The table below lists the change in volume per atom and distance to the site's neighbours of 7 point defects in crystals that contain lithium, all calculated with PBE in ABINIT 10.8.3.

| crystal | crystal structure | defect | change in volume (%) | mean distance to neighbours (Å) |
|---|---|---|---|---|
| LiTi2Ag | P4mm | 25% Hf | 4.1 | 3.0142 |
| LiH | rock salt | Na-doped, cell of 54 atoms | 3.0 | 2.1544 |
| Li2NbBiO6 | R-3 | Ti-doped, cell of 40 atoms | −0.5 | 1.9774 |
| K2LiAgS2 | P-4m2 | Ba-doped, cell of 24 atoms | 3.9 | 3.3121 |
| LiTaO3 | R-3 | 25% W | −0.8 | 2.0008 |
| LiHgP | R3m | 12.5% Se, +3% biaxial strain in the (111) plane | 1.6 | 2.8476 |
| Ba2NaLiH6 | Fm-3m | Cd-doped, cell of 40 atoms | 0.2 | 2.0304 |

For the distance to the site's neighbours, the extremes are Ba-doped K2LiAgS2 (3.3121 Å) and Ti-doped Li2NbBiO6 (1.9774 Å), the former being the largest and the latter the smallest. As a general trend, a crystal with a larger change in volume per atom tends to have a larger distance to the site's neighbours too. Compare LiTi2Ag with 25% Hf with Ba-doped K2LiAgS2. The change in volume per atom is 4.1 % for LiTi2Ag with 25% Hf and 3.9 % for Ba-doped K2LiAgS2, so LiTi2Ag with 25% Hf has the larger change in volume per atom, but its distance to the site's neighbours is smaller: 3.0142 Å against 3.3121 Å.